The 12 crystals that contain tellurium in the table below were treated with PET-OMat-S in UPET, and their calculated elastic constant C12 and longitudinal speed of sound are listed. The column for mean atomic mass requires no calculation, since it is fixed by the formula of each crystal.

```json
[
  {"crystal": "Mg3SnTe2S2 (P4/mmm)", "mean atomic mass (u)": 63.9, "C12 (GPa)": 35.2, "longitudinal speed of sound (km/s)": 4.403},
  {"crystal": "Y2Pd2SiTe (R3m)", "mean atomic mass (u)": 91.1, "C12 (GPa)": 61.1, "longitudinal speed of sound (km/s)": 4.359},
  {"crystal": "Zn3Cd3TeS5 (P3m1)", "mean atomic mass (u)": 68.4, "C12 (GPa)": 41.0, "longitudinal speed of sound (km/s)": 4.105},
  {"crystal": "Mg2TeSe (R3m)", "mean atomic mass (u)": 63.8, "C12 (GPa)": 30.5, "longitudinal speed of sound (km/s)": 4.049},
  {"crystal": "MgSnTe2 (R-3m)", "mean atomic mass (u)": 99.6, "C12 (GPa)": 25.0, "longitudinal speed of sound (km/s)": 3.645},
  {"crystal": "Cd3TeS2 (P3m1)", "mean atomic mass (u)": 88.2, "C12 (GPa)": 33.3, "longitudinal speed of sound (km/s)": 3.568},
  {"crystal": "MgSnTeSe (R3m)", "mean atomic mass (u)": 87.4, "C12 (GPa)": 30.6, "longitudinal speed of sound (km/s)": 3.550},
  {"crystal": "PdTe2 (Pa-3)", "mean atomic mass (u)": 120.5, "C12 (GPa)": 50.4, "longitudinal speed of sound (km/s)": 3.358},
  {"crystal": "Zn2HgTe2S (P3m1)", "mean atomic mass (u)": 103.1, "C12 (GPa)": 28.9, "longitudinal speed of sound (km/s)": 3.291},
  {"crystal": "Cd2HgTe2S (P3m1)", "mean atomic mass (u)": 118.8, "C12 (GPa)": 27.5, "longitudinal speed of sound (km/s)": 3.075},
  {"crystal": "CrCdTe2 (R3m)", "mean atomic mass (u)": 104.9, "C12 (GPa)": 33.2, "longitudinal speed of sound (km/s)": 3.046},
  {"crystal": "Pb5TeSe4 (R-3m)", "mean atomic mass (u)": 147.9, "C12 (GPa)": 24.7, "longitudinal speed of sound (km/s)": 3.025}
]
```

Broadly speaking, the longitudinal speed of sound and the mean atomic mass move in opposite directions: where the former is higher, the latter is usually lower. This tendency is not without exceptions. Y2Pd2SiTe has a higher longitudinal speed of sound than Mg2TeSe (4.359 km/s against 4.049 km/s), yet its mean atomic mass is higher (91.1 u against 63.8 u). Crystals that contain magnesium, of which there are 4, show a mean longitudinal speed of sound of 3.912 km/s, against 3.478 km/s for the rest of the table.